Calculated electron affinity, ionisation energy and band gap for films that contain tellurium

This table gives computed electron affinity, ionisation energy and band gap for 10 films that contain tellurium. The calculations used PBE as implemented in SIESTA. The geometries come from an earlier relaxation with PBEsol.

```
crystal            crystal structure    film  electron affinity (eV)  ionisation energy (eV)  band gap (eV)
KMo3Te3(0001)                 P6_3/m   9.1 Å                     4.0                   4.175          0.210
Na2Li2TeSe(11-20)                R3m   9.4 Å                     1.8                   4.262          2.423
ZnCdTe2(11-20)                   R3m   4.4 Å                     2.8                   5.291          2.527
Pb3TeSe2(010)                 P2_1/m   8.8 Å                     3.6                   4.621          1.020
MgTe(10-10)                 wurtzite  11.9 Å                     3.2                   5.839          2.664
Cd5TeSe2S2(100)                I-4m2   4.3 Å                     3.5                   5.364          1.855
Mn3Cd2Te5(11-20)                 R3m   4.5 Å                     4.1                   4.593          0.512
MgZnHgTe3(100)                  Imm2   8.9 Å                     3.5                   5.186          1.637
MnZnTe2(11-20)                   R3m   8.7 Å                     4.3                   4.672          0.398
Cd3HgTe3Se(11-20)                R3m  11.3 Å                     3.9                   5.114          1.230
```

The electron affinity spans from 1.8 eV for Na2Li2TeSe(11-20) to 4.3 eV for MnZnTe2(11-20). A larger electron affinity usually goes with a smaller band gap in this set. An exception appears for MgTe(10-10) and Na2Li2TeSe(11-20). Their electron affinities are 3.2 eV and 1.8 eV, so the electron affinity of MgTe(10-10) is larger. Their band gaps are 2.664 eV and 2.423 eV, so the band gap of MgTe(10-10) is larger.